**Computed mean nearest-neighbour distance and lattice parameter c for crystals with the hcp structure**

The table lists the calculated mean nearest-neighbour distance and lattice parameter c of 7 crystals with the hcp structure. All values were obtained with CHGNet 0.3.0 in the chgnet package.

| crystal | mean nearest-neighbour distance (Å) | c (Å) |
|---|---|---|
| Co | 2.48 | 4.039 |
| Ni | 2.48 | 4.047 |
| Cr | 2.53 | 4.288 |
| Tc | 2.72 | 4.399 |
| Zn | 2.66 | 4.997 |
| Hf | 3.16 | 5.163 |
| La | 3.76 | 6.147 |

The lattice parameters c and mean nearest-neighbour distances in the table are broadly correlated: crystals with a larger lattice parameter c mostly show a larger mean nearest-neighbour distance. One deviation from the trend is found when Zn is compared with Tc: with a larger lattice parameter c (4.997 Å against 4.399 Å), Zn nevertheless has a mean nearest-neighbour distance that is smaller (2.66 Å against 2.72 Å).